The rows hold 8 crystals that contain silicon. Their mean nearest-neighbour distance, density and formation energy are calculated values, obtained with PET-OMAD-S in UPET 0.3.1. Unlike the other values, mean atomic mass is taken directly from the formula.

| crystal | structure | mean nearest-neighbour distance (Å) | mean atomic mass (u) | density (g/cm³) | formation energy (eV/atom) |
|---|---|---|---|---|---|
| Si5Ge3SnC3 | P3m1 | 2.07 | 43 | 4.39 | 0.34 |
| SiGe5Pb4 | Imm2 | 2.61 | 122 | 6.92 | 0.26 |
| Si3Sn | I-42d | 2.55 | 51 | 4.67 | 0.25 |
| Si4Sn | R-3m | 2.39 | 46 | 3.40 | 0.11 |
| NbW3Si8 | Cmmm | 2.61 | 72 | 8.83 | -0.47 |
| PdPtSiGe | Cm | 2.46 | 101 | 10.89 | -0.60 |
| HfMoSi | Pnma | 2.57 | 101 | 10.34 | -0.75 |
| ZrSi5N8 | Pm | 1.75 | 25 | 3.55 | -1.17 |

Where the mean atomic mass is higher, the density is mostly higher too. SiGe5Pb4 and PdPtSiGe go against this. SiGe5Pb4 has the higher mean atomic mass (122 u against 101 u) but the lower density (6.92 g/cm³ against 10.89 g/cm³). SiGe5Pb4 is less dense than PdPtSiGe, although its atoms are heavier. They take up more room: 29.29 Å³ per atom, against 15.34 Å³. Density is mean atomic mass over volume per atom, so this explains it fully. The density ranges from 3.40 g/cm³ for Si4Sn to 10.89 g/cm³ for PdPtSiGe. The 3 crystals that contain tin have a mean density of 4.15 g/cm³. The others average 8.11 g/cm³.